## Calculated formation energy and band gap of crystals that contain beryllium

Table contents: formation energy and band gap of 10 crystals that contain beryllium, from PBE calculations performed with GPAW. Mean atomic masses are derived from the formulae and do not result from the calculations.

```
crystal             formation energy (eV/atom)  band gap (eV)  mean atomic mass (u)
Be3NF3 (Pm-3m)                           -2.01          6.511                 14.01
CaBeS4 (P2_1/c)                          -0.78          1.878                 29.56
LiBe2SiGe (P4/nmm)                        0.03          0.000                 25.14
Be3TlBi2P (P-6m2)                         0.15          0.000                 97.19
ZnBeSe2 (R3m)                            -0.71          2.158                 58.08
ZrBe5 (P6/mmm)                           -0.25          0.000                 22.71
ZnBeTeSe (P3m1)                          -0.47          1.200                 70.24
LiBe2GeSn (P4/nmm)                        0.09          0.000                 43.26
Zn3Be3Se2S4 (Cm)                         -0.85          2.847                 42.45
BeGeAs2 (I-42d)                          -0.18          0.637                 57.87
```

A higher formation energy is mostly accompanied by a smaller band gap. ZnBeSe2 deviates from this trend: its formation energy (-0.71 eV/atom) exceeds that of CaBeS4 (-0.78 eV/atom), yet its band gap (2.158 eV) is larger than that of CaBeS4 (1.878 eV). The formation energy ranges from -2.01 eV/atom for Be3NF3 to 0.15 eV/atom for Be3TlBi2P.

The synthesisability of these crystals is outside the scope of such calculations. Some have not been prepared and are known only theoretically.